# Crystals that contain tellurium compared by effective electron mass, effective hole mass and band gap

I run PBE+D3(BJ) calculations in CP2K for 9 crystals that contain tellurium, and the table shows the resulting effective electron mass, effective hole mass and band gap. Before these calculations, PBEsol serves to relax the crystal structures.

| crystal | electron mass (mₑ) | hole mass (mₑ) | band gap (eV) |
|---|---|---|---|
| K3NaTe2O6 (P-3) | 1.187 | 1.9 | 3.5 |
| CsTeCN (Pnma) | 0.901 | 1.6 | 3.0 |
| Li4TeSeO8 (Amm2) | 0.712 | 2.4 | 2.7 |
| CsGaTe2 (C2/c) | 0.343 | 0.7 | 1.4 |
| Mg2Zn2Te3S (Pm) | 0.127 | 0.3 | 0.6 |
| Zn6TeSe3S2 (P2) | 0.090 | 0.4 | 0.5 |
| Zn6Te2Se3S (P1) | 0.076 | 0.4 | 0.5 |
| Zn2TeSe (P2) | 0.065 | 0.1 | 0.5 |
| Zn2CdHgTe4 (I-4) | 0.047 | 0.1 | 0.6 |

The effective electron mass ranges from 0.047 mₑ for Zn2CdHgTe4 up to 1.187 mₑ for K3NaTe2O6. The effective electron mass and the effective hole mass mostly go together. A larger effective electron mass usually comes with a larger effective hole mass. Against this tendency, Mg2Zn2Te3S has a larger effective electron mass than Zn6Te2Se3S (0.127 mₑ against 0.076 mₑ) and yet a smaller effective hole mass (0.3 mₑ against 0.4 mₑ). The mean effective electron mass is 0.081 mₑ among the crystals that contain zinc (there are 5) and 0.786 mₑ among the others. Calculations with PBE+D3(BJ) usually give band gaps that are smaller than measured. Calculations of this kind cannot show that all of these crystals can be made. Some of them exist only on paper.